Crystals of space group P4/mmm and their minimum direct gaps

The following table gathers calculated minimum direct gaps for 13 crystals of space group P4/mmm. The calculations were performed in GPAW at the HSE06@PBE level. The crystal structures had previously been relaxed with PBE. The column giving the mean atomic mass is derived from the formula, not from the calculations.

```
crystal	mean atomic mass (u)	minimum direct gap (eV)
Na2CaOF2	23.3	3.8
Ca6BiPCl6	49.5	2.7
CdPbF4	65.9	5.1
Cs2GePbCl6	75.8	2.1
Ag2BrCl	82.8	3.9
NaLiBr2	47.4	4.3
NbInPb2O6	71.8	3.4
Ca6SbPCl6	43.3	2.8
Ca6AsPCl6	39.9	2.9
CaPbF4	53.9	6.2
CaCdO2	46.1	2.6
SnPbB12	32.5	1.4
Na6BrClO2	28.5	3.4
```

The mean atomic mass does not appear to follow the minimum direct gap in any consistent way here. Those crystals that contain fluorine, 3 in number, average 5.0 eV in minimum direct gap, whereas the rest average 3.0 eV. The extremes of minimum direct gap are found in CaPbF4 (6.2 eV) and SnPbB12 (1.4 eV). A steady fall in minimum direct gap is seen in the series Ca6AsPCl6 2.9 eV, Ca6SbPCl6 2.8 eV, Ca6BiPCl6 2.7 eV, where only one element changes, moving down its group.